### Table of mean nearest-neighbour distance and density, crystals of space group Cm

Calculations with PET-MAD-S 1.6 in UPET gave the mean nearest-neighbour distance and density shown here. The set covers 17 crystals of space group Cm. Mean atomic mass comes from the formula, not from the calculations.

<table>
<tr><th>crystal</th><th>mean nearest-neighbour distance (Å)</th><th>density (g/cm³)</th><th>mean atomic mass (u)</th></tr>
<tr><td>InB3As2P2</td><td>2.0809</td><td>4.80</td><td>44.9</td></tr>
<tr><td>Si6GeC</td><td>2.1399</td><td>2.95</td><td>31.6</td></tr>
<tr><td>AlInSbN</td><td>2.1753</td><td>5.73</td><td>69.4</td></tr>
<tr><td>ZrHfCN</td><td>2.2931</td><td>9.95</td><td>73.9</td></tr>
<tr><td>Ga5BAs6</td><td>2.2954</td><td>5.34</td><td>67.4</td></tr>
<tr><td>Ga4Te2SeS3</td><td>2.3708</td><td>4.42</td><td>70.9</td></tr>
<tr><td>Zn3CdSeS3</td><td>2.3714</td><td>4.62</td><td>60.5</td></tr>
<tr><td>Al2AsP</td><td>2.3960</td><td>3.06</td><td>40.0</td></tr>
<tr><td>Al6As5P</td><td>2.4320</td><td>3.49</td><td>47.3</td></tr>
<tr><td>AlGa6SbAs6</td><td>2.4681</td><td>5.09</td><td>72.6</td></tr>
<tr><td>Mg3Zn4Cd2Se9</td><td>2.5005</td><td>4.66</td><td>70.6</td></tr>
<tr><td>AlGaIn3As5</td><td>2.5145</td><td>5.20</td><td>81.6</td></tr>
<tr><td>Mg2ZnCdSe4</td><td>2.5250</td><td>4.34</td><td>67.8</td></tr>
<tr><td>Hf2Al3Cu</td><td>2.5781</td><td>8.32</td><td>83.6</td></tr>
<tr><td>Ga3In3Sb5As</td><td>2.6221</td><td>5.56</td><td>103.1</td></tr>
<tr><td>Ge2Sb2Te3SeS</td><td>2.6693</td><td>5.39</td><td>98.1</td></tr>
<tr><td>K4Se5S</td><td>2.6998</td><td>3.14</td><td>58.3</td></tr>
</table>

In most cases, where the mean atomic mass is higher, the density is higher. Not all pairs follow the trend. Ga4Te2SeS3 has a higher mean atomic mass than Ga5BAs6 (70.9 u vs. 67.4 u). Its density is lower, though: 4.42 g/cm³ vs. 5.34 g/cm³.

Density equals mean atomic mass divided by volume per atom. Ga4Te2SeS3 has heavier atoms than Ga5BAs6. But they take more room, 26.7 Å³ per atom against 21.0 Å³. So Ga4Te2SeS3 is less dense. Of all entries, ZrHfCN shows the highest density, 9.95 g/cm³. At the other end is Si6GeC, with 2.95 g/cm³.